## Computed work function and density of states near the Fermi level of selected single layers

This table lists the work function and density of states near the Fermi level of 16 single layers, calculated with PBE in CP2K 2026.2. Structural relaxation was carried out separately, with PBEsol, before the properties were computed.

\begin{tabular}{lrr}
\hline
crystal & work function (eV) & DOS within 0.2 eV of the Fermi level (states/eV per atom) \\
\hline
Re2WS6 & 4.084 & 0.824 \\
AlPd5I2 & 4.191 & 0.379 \\
ZrHfTaSe6 & 4.971 & 0.305 \\
IrRuCl6 & 5.694 & 0.848 \\
ReTe2 & 3.646 & 0.722 \\
Ta2NiS4 & 5.664 & 0.530 \\
Sr2CoI2O2 & 4.405 & 0.318 \\
Pt2WS6 & 4.931 & 0.620 \\
NaTa2S4 & 5.748 & 0.341 \\
Nb3SnS8 & 5.591 & 0.480 \\
PtMoS4 & 5.148 & 0.730 \\
VBiSb2Br2 & 5.216 & 0.750 \\
Zn2TeSe & 4.588 & 0.274 \\
Sr2FeI2O2 & 3.768 & 0.252 \\
ReMoS4 & 4.457 & 0.489 \\
Ta2AgS4 & 5.683 & 0.325 \\
\hline
\end{tabular}

The work function ranges from 3.646 eV for ReTe2 to 5.748 eV for NaTa2S4. In this table, the work function and the density of states near the Fermi level show no clear relation. The 3 crystals that contain rhenium have a mean work function of 4.062 eV, compared with 5.046 eV for the others.